# Films that contain oxygen: ionisation energy, band gap and electron affinity from calculations

What you see in the table are the ionisation energy, band gap and electron affinity of 13 films that contain oxygen, calculated with AM05 using SIESTA 5.4.2. The geometry of each crystal comes from an earlier relaxation with r2SCAN.

| crystal | crystal structure | film | ionisation energy (eV) | band gap (eV) | electron affinity (eV) |
|---|---|---|---|---|---|
| LaLuO3(11-20) | P3m1 | 5.6 Å | 3.7 | 3.0 | 0.7 |
| WO3(11-20) | P6/mmm | 12.4 Å | 6.8 | 0.6 | 6.3 |
| Ta2O5(010) | Pmmn | 13.0 Å | 5.4 | 0.9 | 4.5 |
| LiNbO3(11-20) | R3c | 5.1 Å | 6.1 | 3.5 | 2.6 |
| SiO2(001) | C2/c | 10.3 Å | 6.7 | 1.9 | 4.7 |
| Zn3SO2(110) | Cmc2_1 | 5.1 Å | 6.2 | 2.3 | 3.9 |
| SiGeO4(001) | P2_1/c | 7.0 Å | 6.9 | 2.9 | 4.0 |
| TiGeO4(001) | P2_1/c | 4.9 Å | 6.7 | 2.3 | 4.5 |
| LiBO2(010) | P2_1/c | 6.6 Å | 6.4 | 5.7 | 0.6 |
| Ba2YNbO6(110) | Fm-3m | 8.9 Å | 5.0 | 2.4 | 2.6 |
| ZrTiO4(010) | P2_1/m | 3.8 Å | 7.4 | 4.0 | 3.4 |
| GeSnO4(100) | I-4m2 | 7.8 Å | 6.5 | 1.5 | 5.0 |
| Y2Si2O7(010) | P2_1/c | 10.8 Å | 6.2 | 4.4 | 1.8 |

The band gap spans from 0.6 eV for WO3(11-20) up to 5.7 eV for LiBO2(010). If you sort by electron affinity, the band gap tends to drop as you go along. It is a tendency, not a strict rule. Not every pair fits. For ZrTiO4(010) the electron affinity is 3.4 eV and for LaLuO3(11-20) it is 0.7 eV, so ZrTiO4(010) is ahead there. Its band gap, however, is larger: 4.0 eV for ZrTiO4(010), 3.0 eV for LaLuO3(11-20).